# Maximum zone-centre phonon frequency without LO shift and Debye temperature for a set of crystals that contain cobalt

Listed below are 14 crystals that contain cobalt with their maximum zone-centre phonon frequency without LO shift and Debye temperature. These are calculated values, obtained with PET-OMat-S in UPET 0.3.1.

\begin{tabular}{lrr}
\hline
crystal & max. phonon at Γ, no LO shift (cm⁻¹) & elastic Debye temperature (K) \\
\hline
Ta2Co4Si3Ge (Amm2) & 523.82 & 409 \\
CaMnCoP2 (I-4m2) & 416.53 & 508 \\
ThAl4Co (Cmcm) & 408.42 & 400 \\
AlCoCu (Imma) & 406.98 & 411 \\
NbAl2Co (I-4m2) & 373.34 & 361 \\
Ta3Co2NiSi3 (P3m1) & 349.30 & 344 \\
Al2CoNi (Heusler) & 340.13 & 483 \\
Co4SiGe7 (C2) & 289.71 & 387 \\
CoNi3 (I4/mmm) & 275.30 & 491 \\
CoNi2Cu2 (I4/mmm) & 273.73 & 415 \\
CoCu (NiAs type) & 267.11 & 409 \\
CoNiCuMo (I-4m2) & 258.69 & 400 \\
MnCo3 (Pmmm) & 243.99 & 534 \\
Co3Cu3Sb2 (Amm2) & 235.61 & 315 \\
\hline
\end{tabular}

There is no evident connection between the Debye temperature and the maximum zone-centre phonon frequency without LO shift among these crystals. AlCoCu and CoNi2Cu2 have nearly the same Debye temperature (411 K and 415 K) but clearly different values of maximum zone-centre phonon frequency without LO shift (406.98 cm⁻¹ and 273.73 cm⁻¹). I should add that these calculations say nothing about whether every one of these crystals can be made. Some are known only on paper.